## Crystals that contain oxygen: band gaps

The table lists the band gaps of 12 crystals that contain oxygen, calculated with mBJ in VASP. All crystal structures used here come from an earlier relaxation with PBE. Unlike the other columns, the mean atomic mass follows directly from the formula.

```
crystal            structure  band gap (eV)  mean atomic mass (u)
SrHfAl2O6               Imm2           5.60                 41.61
BaTiO3      cubic perovskite           2.62                 46.64
Na3CuO2                 R-3c           3.12                 27.42
VAlAg4O6                F222           0.47                 50.45
Ga2O3                   Pbcn           4.11                 37.49
ZrGeO3                  P4mm           2.27                 42.37
LaLuTa2O8                 P2           5.09                 66.98
GeO2                  rutile           3.06                 34.88
SrSnO3      cubic perovskite           2.49                 50.87
SiGe3O8                 Pmmm           3.84                 31.16
MnSiO4                  Cmmm           1.11                 24.50
BaTiSnPbO6             F-43m           3.16                 60.71
```

- For these crystals, knowing the mean atomic mass says little about the band gap.
- Of all entries, SrHfAl2O6 has the largest band gap, at 5.60 eV, and VAlAg4O6 the smallest, at 0.47 eV.
- SrHfAl2O6 and ZrGeO3 have nearly the same mean atomic mass (41.61 u and 42.37 u) but clearly different band gaps (5.60 eV and 2.27 eV).